The formation energy, mean nearest-neighbour distance and density shown here were calculated for 13 crystals of space group P4/mmm that contain oxygen with VASP at the PBEsol level. Unlike the other values, the mean atomic mass comes directly from the formula.

| crystal | formation energy (eV/atom) | mean nearest-neighbour distance (Å) | density (g/cm³) | mean atomic mass (u) |
|---|---|---|---|---|
| Mg5CdO6 | −2.4642 | 2.0865 | 4.5 | 27.5 |
| Sr2CaPbO | −1.5484 | 2.7029 | 5.7 | 87.7 |
| CaPdO2 | −1.7081 | 2.1296 | 5.9 | 44.6 |
| LaVSO2 | −2.2849 | 2.1888 | 6.0 | 50.8 |
| LaTiSeO2 | −2.3891 | 2.2669 | 6.2 | 59.5 |
| CaTi2PbO6 | −2.8096 | 2.0891 | 6.2 | 43.9 |
| LiHf2AlO6 | −2.4591 | 2.1426 | 6.3 | 48.7 |
| Ba2TiRuO6 | −2.5534 | 2.1450 | 6.9 | 52.0 |
| Ba3HfTi2O9 | −3.2965 | 2.1627 | 6.9 | 55.3 |
| Ba2ScBiO6 | −2.4699 | 2.2412 | 7.0 | 62.5 |
| Sm2VZnO6 | −2.5807 | 2.0203 | 7.5 | 51.3 |
| Ba2HfNbO6 | −3.2056 | 2.2212 | 7.6 | 64.2 |
| Ba2LaAu3O6 | −1.6154 | 2.2388 | 8.7 | 91.7 |

The largest mean nearest-neighbour distance belongs to Sr2CaPbO with 2.7029 Å, the smallest mean nearest-neighbour distance to Sm2VZnO6 with 2.0203 Å. In general, the mean atomic mass increases with the mean nearest-neighbour distance, though not in every case. CaPdO2 and Sm2VZnO6 go against this. CaPdO2 has the larger mean nearest-neighbour distance (2.1296 Å against 2.0203 Å), yet its mean atomic mass, 44.6 u, is lower than that of Sm2VZnO6, 51.3 u. For Ba2HfNbO6 the mean nearest-neighbour distance is 2.2212 Å, for Ba2LaAu3O6 it is 2.2388 Å, almost the same. The mean atomic mass, by contrast, is 64.2 u for Ba2HfNbO6 and 91.7 u for Ba2LaAu3O6.